Table: minimum direct gaps for crystals that contain bismuth

We ran PBEsol calculations in FLEUR on 15 crystals that contain bismuth and collected their minimum direct gaps in the table below. We did not relax the structures again here. They come from an earlier relaxation with r2SCAN. Unlike the other columns, the mean atomic mass is simply worked out from the formula.

```json
[
  {"crystal": "K3Bi", "structure": "Fm-3m", "mean atomic mass (u)": 81.57, "minimum direct gap (eV)": 0.20},
  {"crystal": "Sr6BiAsN2", "structure": "Fm-3m", "mean atomic mass (u)": 83.76, "minimum direct gap (eV)": 0.36},
  {"crystal": "LaAg2BiSe2O2", "structure": "P4mm", "mean atomic mass (u)": 94.20, "minimum direct gap (eV)": 0.42},
  {"crystal": "CsMgBi", "structure": "P4/nmm", "mean atomic mass (u)": 122.06, "minimum direct gap (eV)": 0.52},
  {"crystal": "YNiBi", "structure": "half-Heusler", "mean atomic mass (u)": 118.86, "minimum direct gap (eV)": 0.53},
  {"crystal": "B2BiAs", "structure": "P-4m2", "mean atomic mass (u)": 76.38, "minimum direct gap (eV)": 0.74},
  {"crystal": "CuBiF4", "structure": "R-3m", "mean atomic mass (u)": 58.09, "minimum direct gap (eV)": 0.84},
  {"crystal": "GaAu2BiO4", "structure": "P-3m1", "mean atomic mass (u)": 92.08, "minimum direct gap (eV)": 1.17},
  {"crystal": "CuAgBi2O4", "structure": "P-6m2", "mean atomic mass (u)": 81.67, "minimum direct gap (eV)": 1.23},
  {"crystal": "Li2ScBiS4", "structure": "C2/m", "mean atomic mass (u)": 49.51, "minimum direct gap (eV)": 1.80},
  {"crystal": "SrBiAsO6", "structure": "P312", "mean atomic mass (u)": 51.95, "minimum direct gap (eV)": 1.89},
  {"crystal": "LaAl2BiO6", "structure": "P-3m1", "mean atomic mass (u)": 49.78, "minimum direct gap (eV)": 2.47},
  {"crystal": "KMgBiH6", "structure": "P3m1", "mean atomic mass (u)": 30.94, "minimum direct gap (eV)": 2.73},
  {"crystal": "Cs2LiBiCl6", "structure": "Fm-3m", "mean atomic mass (u)": 69.44, "minimum direct gap (eV)": 3.87},
  {"crystal": "RbBiF4", "structure": "R-3m", "mean atomic mass (u)": 61.74, "minimum direct gap (eV)": 4.64}
]
```

The largest minimum direct gap belongs to RbBiF4, with 4.64 eV, and the smallest minimum direct gap to K3Bi, with 0.20 eV. There is a rough trend in the table: a larger minimum direct gap mostly comes with a lower mean atomic mass. For YNiBi and K3Bi the rule breaks down. The minimum direct gap is 0.53 eV for YNiBi and 0.20 eV for K3Bi, while the mean atomic mass is 118.86 u for YNiBi and 81.57 u for K3Bi, so the mean atomic mass of YNiBi is higher.